The following 13 crystals that contain tungsten were calculated with PET-OMat-S in UPET 0.3.1. The table gives their Poisson's ratio, transverse speed of sound and elastic constant C12.

```json
[
  {"crystal": "W2MoC3", "structure": "P-6m2", "Poisson's ratio": 0.2196, "transverse speed of sound (km/s)": 4.4, "C12 (GPa)": 197.53},
  {"crystal": "Co2W", "structure": "cubic Laves", "Poisson's ratio": 0.2801, "transverse speed of sound (km/s)": 2.9, "C12 (GPa)": 158.40},
  {"crystal": "TaWMo2N2", "structure": "P4mm", "Poisson's ratio": 0.2961, "transverse speed of sound (km/s)": 3.3, "C12 (GPa)": 278.98},
  {"crystal": "Ru3WSi2", "structure": "P4/mmm", "Poisson's ratio": 0.2964, "transverse speed of sound (km/s)": 3.3, "C12 (GPa)": 124.25},
  {"crystal": "TiNbCo8W2", "structure": "P3m1", "Poisson's ratio": 0.2980, "transverse speed of sound (km/s)": 3.0, "C12 (GPa)": 135.07},
  {"crystal": "V2CrWN2", "structure": "P4mm", "Poisson's ratio": 0.2998, "transverse speed of sound (km/s)": 3.7, "C12 (GPa)": 187.55},
  {"crystal": "TiNi4W", "structure": "F-43m", "Poisson's ratio": 0.2999, "transverse speed of sound (km/s)": 3.0, "C12 (GPa)": 153.05},
  {"crystal": "ReW3", "structure": "P4/mmm", "Poisson's ratio": 0.3036, "transverse speed of sound (km/s)": 2.7, "C12 (GPa)": 195.09},
  {"crystal": "Rb2WCl6", "structure": "Fm-3m", "Poisson's ratio": 0.3125, "transverse speed of sound (km/s)": 1.2, "C12 (GPa)": 9.67},
  {"crystal": "Sr2PdWO6", "structure": "Fm-3m", "Poisson's ratio": 0.3231, "transverse speed of sound (km/s)": 2.7, "C12 (GPa)": 71.83},
  {"crystal": "CoWPb2O6", "structure": "Fm-3m", "Poisson's ratio": 0.3453, "transverse speed of sound (km/s)": 2.2, "C12 (GPa)": 116.17},
  {"crystal": "ZnWPb2O6", "structure": "Fm-3m", "Poisson's ratio": 0.3636, "transverse speed of sound (km/s)": 2.1, "C12 (GPa)": 116.76},
  {"crystal": "Re3W", "structure": "P4/mmm", "Poisson's ratio": 0.3892, "transverse speed of sound (km/s)": 2.0, "C12 (GPa)": 192.02}
]
```

Of the crystals in the table, W2MoC3 has the highest transverse speed of sound, at 4.4 km/s, and Rb2WCl6 has the lowest transverse speed of sound, at 1.2 km/s. There is an inverse tendency: where the transverse speed of sound is higher, the Poisson's ratio is usually lower. Compare V2CrWN2 and Co2W: the transverse speed of sound is 3.7 km/s for V2CrWN2 and 2.9 km/s for Co2W, so V2CrWN2 has the higher transverse speed of sound. Its Poisson's ratio is nevertheless higher, at 0.2998 against 0.2801.

These calculations do not establish that every crystal listed can be made. Some are known only on paper.